For 9 crystals that contain silicon, the birefringence, refractive index at 193 nm, shear modulus and refractive index were calculated with PBEsol in VASP, and the results are collected in the table.

```
crystal,structure,"birefringence, extraordinary less ordinary index",refractive index at 193 nm,shear modulus (GPa),long-wavelength refractive index
MgSiO3,R-3,-0.0353,2.11,125.77,1.778
ZnSiO3,R3c,-0.0242,2.40,145.85,2.006
SiC,zinc blende,0.0000,4.61,187.08,2.659
SiGe6O8,F-43m,0.0000,1.79,22.97,2.165
SiSn6O8,F-43m,0.0000,1.53,21.35,2.397
SiPb6O8,F-43m,0.0000,1.54,21.54,2.303
SrSiO3,cubic perovskite,0.0000,2.40,158.03,1.994
SiO2,P3_221,0.0098,1.81,39.48,1.575
SiGeO4,I-4,0.0117,2.06,23.10,1.579
```

Among these crystals, the refractive index at 193 nm is highest for SiC and lowest for SiSn6O8, at 4.61 and 1.53 respectively. There is a tendency for a higher shear modulus to go with a higher refractive index at 193 nm. SiO2 and SiGeO4 go against this tendency. The shear modulus of SiO2 is higher (39.48 GPa against 23.10 GPa), while its refractive index at 193 nm is lower: 1.81 against 2.06. The series SiGe6O8 1.79, SiSn6O8 1.53, SiPb6O8 1.54 differs only in one element, taken from successive rows of the same group. The refractive index at 193 nm does not follow a steady trend along it.